### Calculated density of states near the Fermi level, product of resistivity and mean free path and Drude plasma energy of crystals that contain titanium

This table collects calculated density of states near the Fermi level, product of resistivity and mean free path and Drude plasma energy for 7 crystals that contain titanium, obtained with r2SCAN+SOC in the unnamed code. A prior relaxation with PBEsol provided the crystal structures for these calculations. Mean atomic masses are taken from the formulas, while all other values are calculated.

| crystal | structure | mean atomic mass (u) | DOS within 0.2 eV of the Fermi level (states/eV per atom) | resistivity × mean free path (×10⁻¹⁶ Ω m²) | Drude plasma energy (eV) |
|---|---|---|---|---|---|
| TiTaWC3 | I4mm | 75 | 0.3 | 9.421 | 6.2 |
| Ti2NbCN2 | I4mm | 38 | 0.3 | 7.775 | 7.0 |
| HfTi2CN2 | I4mm | 52 | 0.3 | 9.825 | 5.9 |
| TiTaNbC3 | I4mm | 60 | 0.3 | 8.636 | 6.7 |
| TiWC | Cmmm | 81 | 0.5 | 12.456 | 4.3 |
| HfTiC | Cmmm | 79 | 0.5 | 13.308 | 3.9 |
| TiPt | Pmma | 121 | 0.8 | 9.633 | 4.7 |

Most crystals with a larger product of resistivity and mean free path show a lower Drude plasma energy, although the pattern is not strict. Compare HfTi2CN2 and TiPt: the product of resistivity and mean free path is 9.825 ×10⁻¹⁶ Ω m² for HfTi2CN2 and 9.633 ×10⁻¹⁶ Ω m² for TiPt, yet the Drude plasma energy of HfTi2CN2, 5.9 eV, is higher than that of TiPt, 4.7 eV. The product of resistivity and mean free path ranges from 7.775 ×10⁻¹⁶ Ω m² for Ti2NbCN2 to 13.308 ×10⁻¹⁶ Ω m² for HfTiC.